## Crystals that contain indium and their calculated minimum direct gaps

Using the unnamed code at the B3LYP level, the minimum direct gaps were computed for 10 crystals that contain indium, and the table below reports them. The structures used here were relaxed beforehand with PBE, a separate method from the one used for the properties. The mean atomic mass is taken from the chemical formula and does not depend on the calculations.

```
crystal        structure  mean atomic mass (u)  minimum direct gap (eV)
ScInSiGeO7            P1                 33.86                    5.139
AlInSiGeO7            P1                 32.23                    4.948
Ga3InO6               Cm                 42.00                    3.706
Y2Sc2AlIn3N8          P2                 46.95                    2.523
AlGa2InS6             Cm                 47.36                    2.290
ScIn5N6             Pmm2                 58.59                    1.474
AlGa2InSe6            Cm                 75.51                    1.421
AlIn5N6             Pmm2                 57.09                    1.232
InN             wurtzite                 64.41                    0.923
Al3In3Sb2AsP3       P31m                 69.73                    0.841
```

Comparing the columns shows that a lower mean atomic mass mostly accompanies a larger minimum direct gap, even if the pattern has exceptions. A counterexample appears with AlGa2InSe6 and InN: with 1.421 eV against 0.923 eV, AlGa2InSe6 has the larger minimum direct gap, and still its mean atomic mass is higher, at 75.51 u compared with 64.41 u. Looking at the minimum direct gap column, ScInSiGeO7 stands at the top with 5.139 eV, whereas Al3In3Sb2AsP3, at 0.841 eV, has the smallest minimum direct gap of the table. The 3 crystals that contain oxygen have a mean minimum direct gap of 4.598 eV, while the remaining crystals average 1.529 eV.